Crystals of four elements: band gaps

The values of band gaps in this table are calculated, not measured. They come from PBEsol0 runs in the unnamed code for 10 crystals of four elements. The geometries used here come from an earlier relaxation with r2SCAN. The mean atomic mass is not a calculated result. It follows from the formula.

\begin{tabular}{lrrr}
\hline
crystal & structure & band gap (eV) & mean atomic mass (u) \\
\hline
Ti2MnNiO6 & R3 & 3.59 & 31 \\
YGaBN3 & P3m1 & 3.24 & 35 \\
Zn2CuAs2O8 & P-1 & 4.56 & 36 \\
LaLuAl2O6 & I-42m & 6.03 & 46 \\
Ba2ZrTiO6 & P4/mmm & 3.99 & 51 \\
Zn4Cd2Se3S3 & Cm & 2.67 & 68 \\
Zn4Cd2Te3S3 & Cm & 2.01 & 80 \\
Ba3In2Se3O3 & Imm2 & 1.81 & 84 \\
Ga6Sb4AsP & Cm & 1.33 & 84 \\
Ba3In2Te3O3 & Imm2 & 0.79 & 97 \\
\hline
\end{tabular}

The largest band gap here is 6.03 eV, for LaLuAl2O6. The smallest is 0.79 eV, for Ba3In2Te3O3. Where the mean atomic mass is higher, the band gap is mostly smaller. LaLuAl2O6 and Ti2MnNiO6 do not fit the tendency. The mean atomic mass is 46 u for LaLuAl2O6 and 31 u for Ti2MnNiO6. The band gap is 6.03 eV for LaLuAl2O6 and 3.59 eV for Ti2MnNiO6, so the band gap of LaLuAl2O6 is larger.